# Computed effective electron mass and maximum atomic spin moment for crystals that contain oxygen

This table gives calculated values, not measured ones: the effective electron mass and maximum atomic spin moment of 8 crystals that contain oxygen, obtained with PBEsol+U in SIESTA. All calculations use structures relaxed beforehand with PBEsol. The mean atomic mass in the table follows from the formula and is not a calculated result.

\begin{tabular}{lrrrr}
\hline
crystal & structure & electron mass (mₑ) & max. spin moment of an atom (μB) & mean atomic mass (u) \\
\hline
LiMnPO4 & Pnma & 0.5 & 4.673 & 22.4 \\
MnAl2O4 & spinel & 0.4 & 4.609 & 24.7 \\
NaMnO2 & P-1 & 1.5 & 3.810 & 27.5 \\
YTiAl2O6 & I-42m & 1.3 & 0.928 & 28.7 \\
NbVO4 & P2\_1 & 2.1 & 1.786 & 34.6 \\
CuCrO2 & C2/m & 0.8 & 2.749 & 36.9 \\
MnGa2O4 & spinel & 0.3 & 4.659 & 36.9 \\
NiO & R-3m & 1.1 & 1.649 & 37.3 \\
\hline
\end{tabular}

Crystals with a larger maximum atomic spin moment mostly have a smaller effective electron mass. The tendency does not hold between NaMnO2 and NiO: the maximum atomic spin moment is 3.810 μB for NaMnO2 and 1.649 μB for NiO, but the effective electron mass is 1.5 mₑ for NaMnO2 and 1.1 mₑ for NiO, so NaMnO2 has the larger effective electron mass. A further exception is NbVO4. Compared with YTiAl2O6, it shows a larger maximum atomic spin moment (1.786 μB versus 0.928 μB) but an effective electron mass that is larger (2.1 mₑ versus 1.3 mₑ). The 4 crystals that contain manganese have a mean effective electron mass of 0.7 mₑ, the others a mean of 1.3 mₑ.